### Results for crystals of space group C222: maximum atomic spin moments

In this round I calculated maximum atomic spin moments for 7 crystals of space group C222 using CP2K with PBE, and I list the values here. Before these calculations, the structures had been relaxed with PBEsol. The mean atomic mass column is taken from the formulas and not from any of the runs.

```
crystal        max. spin moment of an atom (μB)  mean atomic mass (u)
Mn2TeSe                                     4.4                 79.11
Nb3VO8                                      1.2                 38.14
Hf2CoPt3Si4                                 0.7                111.35
Hf2CoNi3Si4                                 0.7                 70.43
ZrHfCo2Ni2Si4                               0.5                 61.73
Nb2Co2NiPtSi4                               0.3                 66.98
Co2NiCu2Ru3                                 0.0                 75.86
```

Knowing the maximum atomic spin moment of a crystal here tells me little about its mean atomic mass. I find the largest maximum atomic spin moment for Mn2TeSe, at 4.4 μB, and the smallest maximum atomic spin moment for Co2NiCu2Ru3, at 0.0 μB. Among the crystals that contain nickel, 4 in all, the maximum atomic spin moment averages 0.4 μB, against 2.1 μB for the others.